For 9 crystals that contain selenium, the band gaps were calculated with r2SCAN. The calculations were performed with VASP, and the results are collected in the table. Structural relaxation was carried out with PBE before the calculations reported here. The mean atomic mass depends only on the chemical formula and is therefore not a result of the calculations. The calculations do not establish that each of these crystals can be made, and several are known only as hypothetical structures.

```
crystal      structure  mean atomic mass (u)  band gap (eV)
Cd3Hg2Te4Se      I-4m2                   133           0.23
Pd6BiSb3Se4         Cm                   109           0.00
HfSnSe4           Cmmm                   102           0.00
MgHg3Ge2Se8         C2                   100           0.83
Hf2TiVSe8           Pm                    91           0.00
Ge4Te2SeS         P2/m                    82           0.30
Fe6TeSe5           R32                    71           0.61
K5NaSe3          P-62m                    51           1.60
Li6La2SeC2S         Cm                    38           1.97
```

- Comparable values of the mean atomic mass are obtained for HfSnSe4 and MgHg3Ge2Se8 (102 u and 100 u). Their band gaps, however, are clearly different: 0.00 eV for HfSnSe4 and 0.83 eV for MgHg3Ge2Se8.
- In general, a higher mean atomic mass is accompanied by a smaller band gap.
- An exception to this trend is Cd3Hg2Te4Se: its mean atomic mass is higher than that of HfSnSe4 (133 u vs 102 u), yet its band gap is larger (0.23 eV vs 0.00 eV).